### Table of maximum shift of a host atom and outward shift of the neighbours for point defects in crystals that contain nitrogen

Below are the maximum shift of a host atom and outward shift of the neighbours of 8 point defects in crystals that contain nitrogen. The calculations used LDA as implemented in Quantum ESPRESSO.

```
crystal,crystal structure,defect,max. shift of a host atom (Å),mean outward shift of neighbours (Å)
Al2Ga2PN3,Pmm2,"Al vacancy (next to 2 N), cell of 31 atoms",0.50,0.23
SrZrN2,R-3m,"Zr vacancy, cell of 27 atoms",0.32,0.31
AlBN2,P-4m2,"N vacancy, −1.2% biaxial strain in the (001) plane, cell of 63 atoms",0.26,0.02
Ga3AlN4,Cmm2,"Al vacancy, +1% biaxial strain in the (110) plane, cell of 31 atoms",0.26,0.24
YSc3InN5,Cm,"Sc vacancy (site 3 of 3), cell of 29 atoms",0.22,0.18
Sc2GaIn2N5,R3m,"N vacancy (site 2 of 5), cell of 29 atoms",0.11,0.03
HfTiN2,P4/mmm,"Ti-on-Hf antisite, cell of 32 atoms",0.04,-0.03
Ti4CN3,Pmmm,"C-on-N antisite (site 1 of 2), cell of 32 atoms",0.02,-0.01
```

The outward shift of the neighbours and the maximum shift of a host atom tend to rise together: a larger outward shift of the neighbours usually comes with a larger maximum shift of a host atom. The Sc vacancy in YSc3InN5 and the N vacancy in AlBN2 go against this tendency. The Sc vacancy in YSc3InN5 has the larger outward shift of the neighbours (0.18 Å against 0.02 Å), yet its maximum shift of a host atom is smaller: 0.22 Å against 0.26 Å. The mean maximum shift of a host atom is 0.34 Å among the 3 crystals that contain aluminium and 0.14 Å among the rest.